Crystals that contain nitrogen: densities of states near the Fermi level

The table below lists the densities of states near the Fermi level of 11 crystals that contain nitrogen, calculated with AM05 in Quantum ESPRESSO 7.5. The crystal structures were relaxed with PBE before these calculations. Mean atomic masses were obtained from the formulas, not from the calculations.

```json
[
  {"crystal": "MoN (WC type)", "DOS within 0.2 eV of the Fermi level (states/eV per atom)": 0.55, "mean atomic mass (u)": 55.0},
  {"crystal": "ZrN (NiAs type)", "DOS within 0.2 eV of the Fermi level (states/eV per atom)": 0.37, "mean atomic mass (u)": 52.6},
  {"crystal": "Ba2Ru2N3F3 (Fmm2)", "DOS within 0.2 eV of the Fermi level (states/eV per atom)": 0.19, "mean atomic mass (u)": 57.6},
  {"crystal": "In2AsN (P3m1)", "DOS within 0.2 eV of the Fermi level (states/eV per atom)": 0.20, "mean atomic mass (u)": 79.6},
  {"crystal": "ScTiN2 (Pmmn)", "DOS within 0.2 eV of the Fermi level (states/eV per atom)": 0.30, "mean atomic mass (u)": 30.2},
  {"crystal": "GaIn2As2N (P3m1)", "DOS within 0.2 eV of the Fermi level (states/eV per atom)": 0.11, "mean atomic mass (u)": 77.2},
  {"crystal": "WN (NiAs type)", "DOS within 0.2 eV of the Fermi level (states/eV per atom)": 0.41, "mean atomic mass (u)": 98.9},
  {"crystal": "Sr2Ru2N3F3 (Fmm2)", "DOS within 0.2 eV of the Fermi level (states/eV per atom)": 0.19, "mean atomic mass (u)": 47.6},
  {"crystal": "Ru2Pb2N3F3 (Fmm2)", "DOS within 0.2 eV of the Fermi level (states/eV per atom)": 0.24, "mean atomic mass (u)": 71.6},
  {"crystal": "TaN (WC type)", "DOS within 0.2 eV of the Fermi level (states/eV per atom)": 0.04, "mean atomic mass (u)": 97.5},
  {"crystal": "ZrHfN2 (P4/mmm)", "DOS within 0.2 eV of the Fermi level (states/eV per atom)": 0.31, "mean atomic mass (u)": 74.4}
]
```

The mean atomic mass and the density of states near the Fermi level show no clear relation in this table. Of all entries, MoN has the highest density of states near the Fermi level (0.55 states/eV per atom) and TaN the lowest (0.04 states/eV per atom). WN and TaN have nearly the same mean atomic mass (98.9 u and 97.5 u) but clearly different values of density of states near the Fermi level (0.41 states/eV per atom and 0.04 states/eV per atom).